# Computed ionisation energy, electron affinity and band gap for a set of films that contain aluminium

Listed below are 9 films that contain aluminium and their ionisation energy, electron affinity and band gap, each computed in SIESTA 5.4.2 with BLYP. All structures were relaxed beforehand with PBE, and these geometries were kept for the present calculations.

| crystal | crystal structure | film | ionisation energy (eV) | electron affinity (eV) | band gap (eV) |
|---|---|---|---|---|---|
| AlGaIn2N4(010) | Cm | 5.0 Å | 4.944 | 4.25 | 0.690 |
| AlGa2InO6(100) | – | 12 Å, In at the surface | 6.478 | 4.16 | 2.316 |
| AlGaO3(100) | – | 12 Å, Al at the surface | 6.652 | 3.65 | 2.997 |
| Al2Ga3AsP4(11-20) | R3m | 7.9 Å | 5.032 | 3.62 | 1.411 |
| MgAlGaO4(11-20) | R3m | 7.9 Å | 5.513 | 3.12 | 2.388 |
| ScAlGa2O6(100) | – | 12 Å, Sc at the surface | 6.271 | 2.91 | 3.364 |
| ScAl2N3(10-10) | P-3m1 | 9.1 Å | 3.703 | 2.38 | 1.327 |
| Al2O3(100) | C2/m | 17.4 Å | 6.659 | 2.21 | 4.445 |
| YAlO3(11-20) | R-3c | 5.3 Å | 5.921 | 1.82 | 4.101 |

In general, the band gap is larger where the ionisation energy is higher. This does not hold for AlGa2InO6(100) compared with YAlO3(11-20). With a higher ionisation energy, 6.478 eV versus 5.921 eV, AlGa2InO6(100) nonetheless has a smaller band gap, 2.316 eV versus 4.101 eV. Averaged over the 6 crystals that contain oxygen, the band gap is 3.268 eV. For the remaining crystals the mean is 1.143 eV. The band gaps range from 0.690 eV for AlGaIn2N4(010) to 4.445 eV for Al2O3(100).